### Effective hole mass and effective electron mass of crystals of space group Pm

Listed are 10 crystals of space group Pm with their effective hole mass and effective electron mass, all computed at the LDA level in SIESTA 5.4.2. The structures used here are those relaxed with PBE.

| crystal | hole mass (mₑ) | electron mass (mₑ) |
|---|---|---|
| ZrSi4GeN8 | 1.166 | 0.81 |
| Ba2SrTi3O9 | 1.443 | 0.78 |
| ScGa2BP4 | 0.691 | 0.46 |
| GaInB2N4 | 0.747 | 0.40 |
| MgZnO2 | 1.044 | 0.26 |
| ScAlIn2N4 | 0.479 | 0.19 |
| MgZn7O8 | 0.553 | 0.18 |
| AlIn2BN4 | 0.426 | 0.16 |
| AlGaIn2N4 | 0.287 | 0.10 |
| AlIn5P6 | 0.141 | 0.06 |

The effective electron mass ranges from 0.06 mₑ for AlIn5P6 to 0.81 mₑ for ZrSi4GeN8. The effective hole mass mostly follows the effective electron mass, being larger in crystals whose effective electron mass is larger. ScGa2BP4 and MgZnO2 run against the tendency. ScGa2BP4 has the larger effective electron mass, 0.46 mₑ against 0.26 mₑ, yet the smaller effective hole mass, 0.691 mₑ against 1.044 mₑ. Of the crystals, 4 contain aluminium. Their mean effective electron mass is 0.13 mₑ, against 0.48 mₑ for the rest.